### The density of states near the Fermi level, surface energy, work function and mean nearest-neighbour distance of films with (010) faces as calculated

Calculations with PBE in Quantum ESPRESSO 7.5 supply the density of states near the Fermi level, surface energy, work function and mean nearest-neighbour distance of 14 films with (010) faces, and the table collects the results.

```
crystal         crystal structure    film  DOS within 0.2 eV of the Fermi level (states/eV per atom)  surface energy (J/m²)  work function (eV)  mean nearest-neighbour distance (Å)
PtRu2(010)                   Immm   9.6 Å                                                        1.3                    2.8                4.99                               2.6332
Ti3MoN2(010)                 Imm2   4.2 Å                                                        1.0                    1.8                3.28                               2.0171
W5Mo(010)                    Cmmm   6.8 Å                                                        0.9                    3.3                4.85                               2.6979
MnIrSi(010)                  Pnma   3.9 Å                                                        0.8                    2.1                4.63                               2.4454
NbMo(010)                    Cmmm  18.4 Å                                                        0.8                    2.4                4.48                               2.7574
ZrHfSi4(010)                 Amm2   3.7 Å                                                        0.8                    1.9                4.54                               2.4648
Ni2SiGe(010)               Pmc2_1   5.8 Å                                                        0.6                    1.9                4.32                               2.2836
CoCuSiGe(010)              Pmn2_1  11.3 Å                                                        0.6                    1.4                4.73                               2.3394
Ti6CN5(010)                  C2/m   9.0 Å                                                        0.4                    2.6                3.10                               2.0583
ZrHf2MoC4(010)               C2/m   6.5 Å                                                        0.4                    2.9                3.64                               2.1133
Ti5CN4(010)                  Immm   6.4 Å                                                        0.4                    1.3                3.09                               2.0686
Ti2CrN3(010)                 Immm   6.3 Å                                                        0.4                    1.1                3.27                               2.0468
ZrTiCrN3(010)                Imm2   8.8 Å                                                        0.3                    1.0                3.05                               2.0886
PtIrGe2(010)               Pmc2_1  12.5 Å                                                        0.2                    1.6                4.79                               2.4645
```

NbMo(010) stands out with a mean nearest-neighbour distance of 2.7574 Å, the largest in the table, while the mean nearest-neighbour distance of Ti3MoN2(010), at 2.0171 Å, is the smallest. On the whole, the mean nearest-neighbour distance and the work function rise together: where the mean nearest-neighbour distance is larger, the work function is mostly larger too, with some exceptions. A counterexample is provided by NbMo(010), whose mean nearest-neighbour distance of 2.7574 Å is larger than the 2.4645 Å of PtIrGe2(010), while its work function (4.48 eV) is nevertheless smaller than the 4.79 eV of PtIrGe2(010). The same reversal appears when ZrTiCrN3(010) is compared with Ti3MoN2(010). The mean nearest-neighbour distance of ZrTiCrN3(010), 2.0886 Å, is larger than that of Ti3MoN2(010), 2.0171 Å, whereas the work function of ZrTiCrN3(010) is smaller, at 3.05 eV against 3.28 eV.